The table below lists the change in volume per atom and distance to the site's neighbours of 8 point defects in crystals that contain carbon, calculated with PBEsol in GPAW.

| crystal | crystal structure | defect | change in volume (%) | mean distance to neighbours (Å) |
|---|---|---|---|---|
| Co2C | Pnnm | 25% N, +3.6% biaxial strain in the (001) plane | 0.132 | 1.89 |
| Si3C | P-4m2 | 25% As | 9.376 | 2.35 |
| ZnGeSeC | I2_12_12_1 | 25% Li | 0.243 | 2.17 |
| Ti2TaAlC2 | P6_3/mmc | 8.33% Mg | 0.905 | 2.24 |
| WMoC2 | Pmm2 | 12.5% P | 4.981 | 2.30 |
| SiC | P3m1 | Mo-doped, cell of 40 atoms | 1.448 | 2.01 |
| Si2Ge2SnC | P3m1 | Bi-doped, cell of 24 atoms | 3.033 | 2.67 |
| NbC | rock salt | 25% N | −1.256 | 2.21 |

Of the crystals in the table, Si3C with 25% As has the largest change in volume per atom, 9.376 %, and NbC with 25% N the smallest, −1.256 %. In most cases, a crystal with a larger distance to the site's neighbours also has a larger change in volume per atom, though this should be read as a tendency rather than a strict rule. Looking closely, NbC with 25% N and Mo-doped SiC do not fit the pattern. The distance to the site's neighbours is 2.21 Å for NbC with 25% N and 2.01 Å for Mo-doped SiC, while the change in volume per atom is −1.256 % for NbC with 25% N and 1.448 % for Mo-doped SiC, so the change in volume per atom of NbC with 25% N is smaller. The 3 crystals that contain silicon have a mean change in volume per atom of 4.619 %, while the remaining ones average 1.001 %.